Calculations with PET-OMat-S, run in UPET 0.3.1, provide the longitudinal speed of sound and volume per atom of the 11 crystals of four elements below.

| crystal | structure | longitudinal speed of sound (km/s) | volume per atom (Å³) |
|---|---|---|---|
| Mg5Hg2TeS6 | R3m | 4.3 | 25.6 |
| CdCu2SiS4 | Ama2 | 4.2 | 20.5 |
| NiPt4Mo2Si5 | Pm | 5.0 | 14.9 |
| CoNi2PtGe4 | Pm | 4.6 | 14.4 |
| Ga4Co6Ge3Sn | C2 | 4.9 | 13.9 |
| TiTaNb2Ni8 | R3m | 5.7 | 12.8 |
| Li2NiP2O7 | Imma | 4.6 | 12.8 |
| TiVMnNi | P4mm | 6.1 | 12.7 |
| Hf2Ta3CN4 | Cm | 5.5 | 11.3 |
| Li2HfWO6 | R3 | 5.9 | 11.0 |
| Mg3ZnSi4N8 | P1 | 9.5 | 10.8 |

Mg5Hg2TeS6 shows the largest volume per atom in the table, at 25.6 Å³, while Mg3ZnSi4N8 shows the smallest volume per atom, at 10.8 Å³. As a rule, the longitudinal speed of sound is lower where the volume per atom is larger, with some exceptions. Against the trend, the longitudinal speed of sound of NiPt4Mo2Si5 is higher than that of Li2NiP2O7, 5.0 km/s against 4.6 km/s, although its volume per atom is larger, 14.9 Å³ against 12.8 Å³. The volume per atom hardly differs between Li2HfWO6 and Mg3ZnSi4N8, at 11.0 Å³ and 10.8 Å³, while the longitudinal speed of sound differs clearly, at 5.9 km/s and 9.5 km/s.